# Volume per atom and Young's modulus for a set of crystals that contain zinc

Listed here are 14 crystals that contain zinc with their volume per atom and Young's modulus, calculated with SevenNet-0 in SevenNet 0.13.0. The mean atomic mass follows directly from the formula and was not calculated.

```
crystal,mean atomic mass (u),volume per atom (Å³),Young's modulus (GPa)
Mg2ZnCd2Te5 (R3m),97.68,34.190,31.14
MgHfZnSe4 (C2/m),83.44,24.224,33.40
ZnCd2HgSe4 (P3m1),100.83,28.575,36.37
MgZnCd2Se4 (R3m),78.80,27.562,44.41
Li2Zn2PN (R3m),31.60,13.040,45.34
MgZn2Se3 (Pmm2),65.33,24.749,53.96
MgZn3Se4 (R3m),67.04,24.449,55.61
Zn4HgS5 (R3m),62.24,21.477,67.25
Zn5HgO6 (P3m1),51.96,13.250,80.50
ZnBeS2 (P3m1),34.63,17.374,92.91
Mg2Zn5CdO8 (R3m),38.49,12.903,94.69
ZnSnO3 (C2/m),46.42,12.746,112.20
HfZn2PbO6 (R3),61.24,12.324,140.44
ZrZnO3 (R3c),40.92,12.138,161.74
```

- The Young's modulus tends to fall as the volume per atom rises.
- Compare Zn4HgS5 and Li2Zn2PN. The volume per atom is 21.477 Å³ for Zn4HgS5 and 13.040 Å³ for Li2Zn2PN. The Young's modulus of Zn4HgS5, 67.25 GPa, is nevertheless higher than that of Li2Zn2PN, 45.34 GPa.
- MgZnCd2Se4 and MgHfZnSe4 likewise depart from the trend. Of the two, MgZnCd2Se4 has the larger volume per atom (27.562 Å³ and 24.224 Å³). The Young's modulus of MgZnCd2Se4 (44.41 GPa) is nonetheless higher than that of MgHfZnSe4 (33.40 GPa).